For 14 crystals of four elements, the density and mean nearest-neighbour distance were calculated with PBE, using VASP. The results are given in the following table. Values of the mean atomic mass were taken from the chemical formula and did not come from the calculations.

| crystal | structure | density (g/cm³) | mean atomic mass (u) | mean nearest-neighbour distance (Å) |
|---|---|---|---|---|
| ZrTiNbN3 | Imm2 | 6.972 | 46 | 2.179 |
| AlGaIn6Te8 | Amm2 | 5.666 | 113 | 2.885 |
| PdIr3Si2Ge2 | Pm | 11.915 | 111 | 2.450 |
| AlGaIn3Sb5 | Cm | 5.147 | 105 | 2.767 |
| SiGePbC | R3m | 6.476 | 80 | 2.132 |
| Li2AlCuN2 | Pmn2_1 | 3.823 | 22 | 1.949 |
| TaSi2Ge2C | P3m1 | 6.065 | 66 | 2.176 |
| YScIn2N4 | I4/mmm | 6.608 | 52 | 2.325 |
| ZrHf4C4O | R3m | 11.487 | 87 | 2.283 |
| ZrHfNb2O8 | Pmm2 | 7.285 | 49 | 2.051 |
| Ba3As4P2I4 | P3m1 | 4.158 | 99 | 2.729 |
| MgZnCd2Te4 | Ama2 | 5.028 | 103 | 2.761 |
| GePbCO6 | P2 | 4.978 | 43 | 1.594 |
| SrV4Mn3O12 | Im-3 | 5.170 | 32 | 2.011 |

- In most cases, a higher mean atomic mass was accompanied by a larger mean nearest-neighbour distance.
- This did not hold for PdIr3Si2Ge2 and MgZnCd2Te4. The mean atomic mass of PdIr3Si2Ge2, 111 u, exceeded that of MgZnCd2Te4, 103 u, but the mean nearest-neighbour distance of PdIr3Si2Ge2 was smaller, at 2.450 Å against 2.761 Å.
- The tendency was also broken by SiGePbC, whose mean atomic mass of 80 u was higher than the 46 u of ZrTiNbN3, even though its mean nearest-neighbour distance was smaller, at 2.132 Å compared with 2.179 Å for ZrTiNbN3.
- The mean nearest-neighbour distance was largest for AlGaIn6Te8, at 2.885 Å, and smallest for GePbCO6, at 1.594 Å.

As is usual for PBE, volumes came out slightly large and densities therefore slightly low.